### Calculated shear modulus, formation energy and minimum optical phonon frequency for crystals of space group Cm

Listed are 13 crystals of space group Cm. For each, shear modulus, formation energy and minimum optical phonon frequency were calculated with PBEsol, using GPAW 26.7.0.

\begin{tabular}{lrrr}
\hline
crystal & shear modulus (GPa) & formation energy (eV/atom) & min. optical phonon at Γ (cm⁻¹) \\
\hline
MgCd2HgSe4 & 15.06 & -0.638 & 25.97 \\
Al4AsP3 & 43.91 & -0.537 & 85.72 \\
Cd3TeSeS & 16.06 & -0.513 & 38.76 \\
Al2InAsP2 & 38.83 & -0.418 & 77.64 \\
Cd5HgTe3Se3 & 14.30 & -0.406 & 26.62 \\
Zn5HgTe6 & 22.29 & -0.359 & 33.36 \\
ZnInAgTe3 & 17.11 & -0.269 & 30.38 \\
Al2InBiP2 & 32.46 & -0.224 & 50.14 \\
In6AsP5 & 31.77 & -0.218 & 49.71 \\
Cu2HgSiTe3S & 23.71 & -0.165 & 31.60 \\
Ge3Te2S & 31.58 & -0.150 & 52.09 \\
Ge5Te4S & 31.89 & -0.131 & 41.33 \\
SiGe11 & 49.69 & 0.011 & 56.80 \\
\hline
\end{tabular}

- Among the crystals listed, shear modulus is highest for SiGe11 and lowest for Cd5HgTe3Se3, with 49.69 GPa and 14.30 GPa respectively.
- Crystals with a higher shear modulus tend to have a higher minimum optical phonon frequency.
- Cu2HgSiTe3S and Cd3TeSeS do not follow this tendency. The shear modulus of Cu2HgSiTe3S is higher (23.71 GPa vs. 16.06 GPa), yet its minimum optical phonon frequency is lower than that of Cd3TeSeS (31.60 cm⁻¹ vs. 38.76 cm⁻¹).
- For the 3 entries that contain selenium, the mean shear modulus is 15.14 GPa. It is 32.32 GPa for all other entries.

The data say nothing about whether the crystals can be prepared. Some of them are purely hypothetical.